Calculated formation energy, volume per atom and density of crystals of space group Cmcm

For 19 crystals of space group Cmcm, the formation energy, volume per atom and density were calculated with PBEsol using the unnamed plane-wave code, and the results are collected below. Mean atomic masses follow directly from the formulas and are not calculation results.

<table>
<tr><th>crystal</th><th>formation energy (eV/atom)</th><th>volume per atom (Å³)</th><th>mean atomic mass (u)</th><th>density (g/cm³)</th></tr>
<tr><td>RbY2CuS4</td><td>-1.726</td><td>22.541</td><td>56.88</td><td>4.190</td></tr>
<tr><td>SrMnTeO</td><td>-1.286</td><td>22.369</td><td>71.54</td><td>5.311</td></tr>
<tr><td>Ca2InN</td><td>-0.764</td><td>21.324</td><td>52.25</td><td>4.068</td></tr>
<tr><td>SrNiTeO</td><td>-1.149</td><td>20.658</td><td>72.48</td><td>5.826</td></tr>
<tr><td>ScSi</td><td>-0.911</td><td>17.635</td><td>36.52</td><td>3.439</td></tr>
<tr><td>SrZnSO</td><td>-1.846</td><td>17.121</td><td>50.26</td><td>4.875</td></tr>
<tr><td>CaPdS2O</td><td>-0.999</td><td>16.917</td><td>45.32</td><td>4.449</td></tr>
<tr><td>ZrSi2</td><td>-0.762</td><td>16.307</td><td>49.13</td><td>5.003</td></tr>
<tr><td>HfSi2</td><td>-0.664</td><td>15.866</td><td>78.22</td><td>8.187</td></tr>
<tr><td>W3Mo</td><td>-0.007</td><td>15.597</td><td>161.87</td><td>17.233</td></tr>
<tr><td>ScZnNi</td><td>-0.491</td><td>14.950</td><td>56.34</td><td>6.258</td></tr>
<tr><td>TiSi2</td><td>-0.673</td><td>13.909</td><td>34.68</td><td>4.140</td></tr>
<tr><td>Na2CrO4</td><td>-1.969</td><td>13.683</td><td>23.14</td><td>2.808</td></tr>
<tr><td>V3Mo</td><td>-0.073</td><td>13.487</td><td>62.19</td><td>7.657</td></tr>
<tr><td>SrYCoO4</td><td>-2.460</td><td>11.692</td><td>42.78</td><td>6.076</td></tr>
<tr><td>NbV2C</td><td>-0.418</td><td>11.591</td><td>51.70</td><td>7.407</td></tr>
<tr><td>LiVFeO4</td><td>-1.995</td><td>10.487</td><td>25.39</td><td>4.020</td></tr>
<tr><td>CoMo3B3</td><td>-0.569</td><td>10.056</td><td>54.17</td><td>8.946</td></tr>
<tr><td>NiC</td><td>0.550</td><td>7.962</td><td>35.35</td><td>7.373</td></tr>
</table>

Across the table, a higher formation energy and a higher density generally occur together. Exceptions exist. One is Ca2InN, whose formation energy of -0.764 eV/atom is higher than the -2.460 eV/atom of SrYCoO4, while its density of 4.068 g/cm³ is lower than the 6.076 g/cm³ of SrYCoO4. The same kind of exception is seen for ScSi relative to SrZnSO. The formation energy of ScSi is higher at -0.911 eV/atom versus -1.846 eV/atom, yet its density of 3.439 g/cm³ is lower than the 4.875 g/cm³ found for SrZnSO.